**Calculated distance to the site's neighbours and change in volume per atom of point defects in crystals that contain germanium**

The table below lists the distance to the site's neighbours and change in volume per atom of 16 point defects in crystals that contain germanium, as they were calculated with LAK in VASP.

| crystal | crystal structure | defect | mean distance to neighbours (Å) | change in volume (%) |
|---|---|---|---|---|
| Hf5Ge3 | P6_3/mcm | 16.7% Al | 2.9536 | 0.7 |
| GeSn | zinc blende | 25% As | 2.7743 | 3.5 |
| Ge | P6_3/mmc | 25% Sb, +1.5% biaxial strain in the (0001) plane | 2.7648 | 14.5 |
| W3Si5Ge | Fmm2 | Bi-doped, cell of 27 atoms | 2.7637 | 4.1 |
| Ge7Sn | P3m1 | Bi-doped, cell of 32 atoms | 2.7595 | 1.6 |
| Pd4Si3Ge | Pm | 16.7% Sb, −3% biaxial strain in the (010) plane | 2.7557 | 4.5 |
| Si3Ge | C2 | 25% Sb | 2.6508 | 2.9 |
| SiGe | Amm2 | 25% Sb, +1.5% biaxial strain in the (10-10) plane | 2.6182 | 6.1 |
| Si2GeSn | R3m | Mg-doped, cell of 28 atoms | 2.5720 | -0.6 |
| Si3Ge4Sn3C2 | Pmm2 | 25% As | 2.5664 | 0.8 |
| Si2Ge2SnC | P3m1 | 25% Ga | 2.4874 | 1.3 |
| CoNiSiGe | Pmm2 | 12.5% Cu | 2.4837 | 1.2 |
| Si7Ge4Sn | Cm | 14.3% P | 2.3973 | -0.8 |
| SiGe3O8 | Cmmm | Bi-doped, cell of 24 atoms | 2.1469 | 7.8 |
| Si2GeC | P3m1 | 25% B | 2.0733 | 1.2 |
| GeSn3O8 | P2 | Sb-doped, cell of 24 atoms | 2.0272 | 1.9 |

The change in volume per atom ranged from -0.8 % for Si7Ge4Sn with 14.3% P to 14.5 % for Ge with 25% Sb. No clear relation between the change in volume per atom and the distance to the site's neighbours appeared in this table. Splitting the table into the 7 crystals that contain tin and the rest gave mean values of the change in volume per atom of 1.1 % and 4.8 %, respectively.